**Computed values: volume per atom, density and Fermi velocity of crystals that contain iridium**

Below you will find 9 crystals that contain iridium. Their volume per atom, density and Fermi velocity were calculated with PBEsol, and VASP was the program used. Strictly speaking, the mean atomic mass is not a result of these calculations but a value that follows from the formula.

```
crystal	structure	volume per atom (Å³)	density (g/cm³)	mean atomic mass (u)	mean Fermi velocity (×10⁵ m/s)
AlFe2Ir	P4/mmm	12.3	11.1	82.72	2.1
CuIr	NiAs type	13.0	16.3	127.88	3.0
AlCoIr2	P3m1	13.1	14.9	117.59	2.7
Cu2AgIr	P4/mmm	13.3	13.4	106.80	5.0
TaAlCoIr	P4mm	13.5	14.1	114.77	4.5
Ir2SiGe	P4/mmm	13.9	14.4	121.29	5.9
PtIr	P-3m1	14.6	22.0	193.65	4.0
PtIrWMo	Pmm2	14.8	18.7	166.77	5.3
IrTe2	CdI2 type	23.8	10.4	149.14	6.0
```

A quick scan shows that the volume per atom ranges from 12.3 Å³ for AlFe2Ir up to 23.8 Å³ for IrTe2. One trend stands out: when the volume per atom is larger, the Fermi velocity is in most cases higher too. Not every pair follows it. Compare PtIr and Cu2AgIr: the volume per atom of PtIr is 14.6 Å³, that of Cu2AgIr is 13.3 Å³, but for the Fermi velocity we find 4.0 ×10⁵ m/s for PtIr and 5.0 ×10⁵ m/s for Cu2AgIr, so the Fermi velocity of PtIr is lower. Even with almost the same volume per atom, 13.1 Å³ for AlCoIr2 and 13.3 Å³ for Cu2AgIr, these two crystals differ clearly in Fermi velocity, at 2.7 ×10⁵ m/s and 5.0 ×10⁵ m/s.